**Calculated elastic constant C12 and elastic constant C13 for crystals of space group P3m1**

We calculated the elastic constant C12 and elastic constant C13 of 9 crystals of space group P3m1 with MACE-MPA-0, using MACE. The results are listed below.

```
crystal     C12 (GPa)  C13 (GPa)
Sr3SiSe            30          6
CdHgSeS            35         30
LaYTe3             37         33
AlInBiP            40         47
MgZn2CdS4          46         38
Co2BrN             58         15
CoCuPt            138        110
HfTa3As2C2        163        178
ZrHfTaO6          179        234
```

Compared pair by pair, the crystal whose elastic constant C13 is higher usually has the higher elastic constant C12 too. LaYTe3 and Co2BrN go against this tendency. LaYTe3 has the higher elastic constant C13 (33 GPa against 15 GPa), yet its elastic constant C12 is lower: 37 GPa against 58 GPa. ZrHfTaO6 has the highest elastic constant C12 in the table, 179 GPa, and Sr3SiSe has the lowest elastic constant C12, 30 GPa.